The maximum zone-centre phonon frequency without LO shift, density and Fermi velocity of crystals that contain tantalum

This table covers 8 crystals that contain tantalum. The maximum zone-centre phonon frequency without LO shift, density and Fermi velocity shown for each were computed with PBEsol, and the runs were done in GPAW 26.7.0.

| crystal | structure | max. phonon at Γ, no LO shift (cm⁻¹) | density (g/cm³) | mean Fermi velocity (×10⁵ m/s) |
|---|---|---|---|---|
| Ta2CdMo | Heusler | 194.8 | 13.661 | 2.5 |
| Ta2HgMo | Heusler | 188.2 | 15.617 | 2.8 |
| TiTaGe2 | R-3m | 286.0 | 9.035 | 4.1 |
| TaGe | P6_3/mmc | 304.8 | 9.764 | 4.2 |
| TaPt | CsCl type | 41.0 | 18.828 | 4.5 |
| YTaC2 | R-3m | 678.7 | 9.513 | 5.6 |
| TaRh | P4/mmm | 201.1 | 15.244 | 6.2 |
| TaRe2 | I4/mmm | 199.6 | 19.702 | 6.4 |

Of all the crystals listed, TaRe2 has the highest density (19.702 g/cm³) and TiTaGe2 the lowest (9.035 g/cm³). The maximum zone-centre phonon frequency without LO shift and the density tend to move in opposite directions, so a higher maximum zone-centre phonon frequency without LO shift usually comes with a lower density. Compare TaRe2 and Ta2HgMo. The maximum zone-centre phonon frequency without LO shift is higher for TaRe2 (199.6 cm⁻¹ against 188.2 cm⁻¹), but the density of TaRe2 is higher (19.702 g/cm³ against 15.617 g/cm³), contrary to the trend. A similar maximum zone-centre phonon frequency without LO shift does not mean a similar density. For TaRh and TaRe2 the maximum zone-centre phonon frequency without LO shift is 201.1 cm⁻¹ and 199.6 cm⁻¹, but the density is 15.244 g/cm³ and 19.702 g/cm³.